## Table of transverse speed of sound and formation energy for crystals that contain titanium

For 9 crystals that contain titanium, the transverse speed of sound and formation energy were calculated with MACE-MPA-0 using MACE and are given below. The column with the mean atomic mass follows from the formula alone.

```json
[
  {"crystal": "TiNb2GeC4", "structure": "P3m1", "mean atomic mass (u)": 44.3, "transverse speed of sound (km/s)": 2.4, "formation energy (eV/atom)": 0.0698},
  {"crystal": "TiTaGe2", "structure": "R-3m", "mean atomic mass (u)": 93.5, "transverse speed of sound (km/s)": 2.6, "formation energy (eV/atom)": -0.2462},
  {"crystal": "TiTa2CN2", "structure": "Pm", "mean atomic mass (u)": 75.0, "transverse speed of sound (km/s)": 2.9, "formation energy (eV/atom)": -0.8387},
  {"crystal": "TiAlCu2", "structure": "P4/mmm", "mean atomic mass (u)": 50.5, "transverse speed of sound (km/s)": 3.0, "formation energy (eV/atom)": -0.2093},
  {"crystal": "Sr2TiBiO6", "structure": "P4/mmm", "mean atomic mass (u)": 52.8, "transverse speed of sound (km/s)": 3.4, "formation energy (eV/atom)": -2.5199},
  {"crystal": "Ti2W2C3N", "structure": "Fmm2", "mean atomic mass (u)": 64.2, "transverse speed of sound (km/s)": 3.6, "formation energy (eV/atom)": -0.3707},
  {"crystal": "TiAl3", "structure": "Cu3Au type", "mean atomic mass (u)": 32.2, "transverse speed of sound (km/s)": 4.4, "formation energy (eV/atom)": -0.3880},
  {"crystal": "Li2TiO3", "structure": "Immm", "mean atomic mass (u)": 18.3, "transverse speed of sound (km/s)": 5.0, "formation energy (eV/atom)": -2.7460},
  {"crystal": "TiN", "structure": "rock salt", "mean atomic mass (u)": 30.9, "transverse speed of sound (km/s)": 5.5, "formation energy (eV/atom)": -1.7785}
]
```

The transverse speed of sound and the formation energy tend to run in opposite directions: a higher transverse speed of sound usually comes with a lower formation energy. Ti2W2C3N does not follow this tendency: its transverse speed of sound is higher than that of TiTa2CN2 (3.6 km/s compared with 2.9 km/s), yet its formation energy is higher (-0.3707 eV/atom compared with -0.8387 eV/atom). The same holds for TiAl3 relative to Sr2TiBiO6: the transverse speed of sound is higher for TiAl3 (4.4 km/s vs. 3.4 km/s), whereas the formation energy is higher (-0.3880 eV/atom vs. -2.5199 eV/atom). Among these crystals, the transverse speed of sound is highest for TiN, at 5.5 km/s, and lowest for TiNb2GeC4, at 2.4 km/s.